Mercury-doped crystals: substitution energy and change in volume per atom from calculation

The table lists the calculated substitution energy and change in volume per atom of 8 mercury-doped crystals, obtained at the MACE-MPA-0 level with MACE.

```
crystal     crystal structure                      defect  substitution energy (eV)  change in volume (%)
AgInTe2                  R-3m  Hg-doped, cell of 28 atoms                      0.67                 -0.11
GaInCu2Se4                I-4  Hg-doped, cell of 32 atoms                      1.11                  1.56
GaInAsP                  P3m1  Hg-doped, cell of 32 atoms                      0.84                 -0.35
GaInCu2O4               P-3m1  Hg-doped, cell of 32 atoms                      3.95                  4.89
ZnAg2SiS4                  Pc  Hg-doped, cell of 32 atoms                      1.35                  1.89
LaIn5Ir                P4/mmm  Hg-doped, cell of 28 atoms                      0.24                 -0.22
MgZnCd4S6                P3m1  Hg-doped, cell of 48 atoms                      1.05                  0.14
InCuTe2                 I-42d  Hg-doped, cell of 32 atoms                      0.51                 -0.17
```

Broadly, the crystals with the higher substitution energies were also those with the larger changes in volume per atom. Not every pair followed this tendency. Hg-doped GaInAsP had the higher substitution energy (0.84 eV against 0.51 eV for Hg-doped InCuTe2), yet its change in volume per atom was smaller: -0.35 % against -0.17 %. At one end of the range was Hg-doped GaInCu2O4, with a change in volume per atom of 4.89 %. At the other was Hg-doped GaInAsP, with -0.35 %. The 3 crystals that contain copper had a mean change in volume per atom of 2.09 %, the rest one of 0.27 %.

Each defect carried no charge, and its energy was counted relative to the pure elements with which atoms were exchanged.